Calculations with HSE06 in VASP 6.6.1 were carried out for 16 films with (001) faces, and the resulting band gap and ionisation energy are tabulated below. Relaxation of the crystal structures had been carried out with PBEsol in advance.

```
crystal       crystal structure                     film  band gap (eV)  ionisation energy (eV)
RhAsTe(001)               P2_13                   15.4 Å            0.6                     5.2
CdSb(001)                  Pbca                    8.5 Å            1.2                     4.9
CrF2(001)                P2_1/c                   11.8 Å            1.4                     4.9
Si(001)                 diamond          9.5 Å, H-capped            2.0                     5.5
CaTe(001)             rock salt                   18.9 Å            2.4                     5.1
AgCl(001)                     –  11 Å, Ag at the surface            2.6                     6.4
Ge2SnO6(001)               C2/c                    5.3 Å            2.7                     7.9
TiO2(001)                rutile                    7.4 Å            3.1                     6.6
LiInCl2(001)                  –   9 Å, Li at the surface            3.2                     6.3
HfTiO4(001)                P2/c                   10.1 Å            3.7                     7.0
MgGeO3(001)                C2/c                   10.2 Å            4.2                     7.5
SiGeN2O(001)               P2_1                   14.4 Å            4.3                     7.4
AlN(001)              rock salt                    8.1 Å            4.3                     5.6
SnF2(001)              P4_12_12                   12.4 Å            4.4                     6.3
LiAlO2(001)            P4_12_12                   14.1 Å            5.5                     7.5
ZrGeO4(001)              I4_1/a                    7.9 Å            5.6                     8.7
```

Si(001) and AlN(001) have nearly the same ionisation energy (5.5 eV and 5.6 eV), but their band gap differs clearly (2.0 eV and 4.3 eV). A tendency is seen for the band gap to be larger in crystals whose ionisation energy is higher. An exception is Ge2SnO6(001): its ionisation energy is higher than that of SnF2(001) (7.9 eV against 6.3 eV), yet its band gap is smaller (2.7 eV against 4.4 eV).